**Defect formation energy, density of states near the Fermi level and maximum shift of a host atom of point defects in crystals that contain germanium**

The defect formation energy, density of states near the Fermi level and maximum shift of a host atom below are computed values. We got them with PBEsol in the unnamed plane-wave code, for 12 point defects in crystals that contain germanium.

| crystal | crystal structure | defect | defect formation energy (eV) | DOS within 0.4 eV of the Fermi level (states/eV per atom) | max. shift of a host atom (Å) |
|---|---|---|---|---|---|
| Ti2SiGe | P2/m | Ge-on-Ti antisite, +1.5% biaxial strain in the (001) plane, cell of 24 atoms | 1.619 | 0.61 | 0.3 |
| Ba4Mg2In2Si3Ge | Fmm2 | In vacancy, cell of 23 atoms | 1.587 | 0.51 | 0.2 |
| Si3Ge7C4 | R3m | Ge-on-Si antisite (next to 3 Ge and 1 Si), cell of 42 atoms | 0.187 | 0.19 | 0.0 |
| Si5Ge5Pb2 | P3m1 | Ge vacancy (site 5 of 5), cell of 35 atoms | 2.200 | 0.21 | 0.4 |
| Si2Ge3Sn | P3m1 | O interstitial, cell of 25 atoms | -2.315 | 0.08 | 0.4 |
| TiNbGe4 | F222 | Ge vacancy (14-fold site), cell of 35 atoms | 1.498 | 0.36 | 0.2 |
| Ti8Si5Ge3 | P2/m | Ge vacancy (site 1 of 2), cell of 31 atoms | 2.181 | 0.65 | 0.1 |
| Si2GeC | P-4m2 | Si-on-C antisite, cell of 32 atoms | -0.478 | 0.18 | 0.3 |
| Si4GeC | P3m1 | O interstitial, cell of 25 atoms | -3.011 | 0.11 | 0.4 |
| Pt8Si3Ge | P2/m | Si vacancy (site 1 of 2), cell of 23 atoms | 3.011 | 0.32 | 0.1 |
| W3Si5Ge | Fmm2 | O interstitial, cell of 28 atoms | 1.563 | 0.20 | 0.3 |
| ScZrGa2Ge2 | Amm2 | Ga vacancy (site 1 of 2), cell of 35 atoms | 1.046 | 0.43 | 0.1 |

The defect formation energy runs from -3.011 eV for the O interstitial in Si4GeC up to 3.011 eV for the Si vacancy in Pt8Si3Ge. Now compare the density of states near the Fermi level with the defect formation energy. A higher density of states near the Fermi level mostly comes with a higher defect formation energy. But look at the Ge-on-Ti antisite in Ti2SiGe and the Si vacancy in Pt8Si3Ge. The Ge-on-Ti antisite in Ti2SiGe has the higher density of states near the Fermi level, 0.61 states/eV per atom against 0.32 states/eV per atom. Yet its defect formation energy is lower: 1.619 eV against 3.011 eV. There are 3 crystals here that contain carbon. On average their defect formation energy is -1.101 eV, against 1.377 eV for the remaining ones.